The table lists the band gap and formation energy of 11 crystals of space group C2/m that contain bromine, calculated with PBEsol in VASP.

\begin{tabular}{lrr}
\hline
crystal & band gap (eV) & formation energy (eV/atom) \\
\hline
La3Se4Br & 0.6 & -1.89 \\
Ca2I3Br & 3.4 & -1.88 \\
Cs3I2Br & 3.8 & -1.76 \\
Cs3P2BrCl8 & 1.9 & -1.30 \\
Ac4AsPH4Br2 & 1.3 & -1.29 \\
Bi4PBrO4 & 0.2 & -0.97 \\
BaFe2P2Br2 & 0.0 & -0.56 \\
MnSbS2Br & 0.3 & -0.53 \\
Bi3Se4Br & 0.9 & -0.45 \\
ZnH8Br2N4 & 4.2 & -0.45 \\
Sb3Se4Br & 0.7 & -0.36 \\
\hline
\end{tabular}

No consistent pattern links the band gap to the formation energy in these data. The largest band gap in the table belongs to ZnH8Br2N4 (4.2 eV), the smallest to BaFe2P2Br2 (0.0 eV).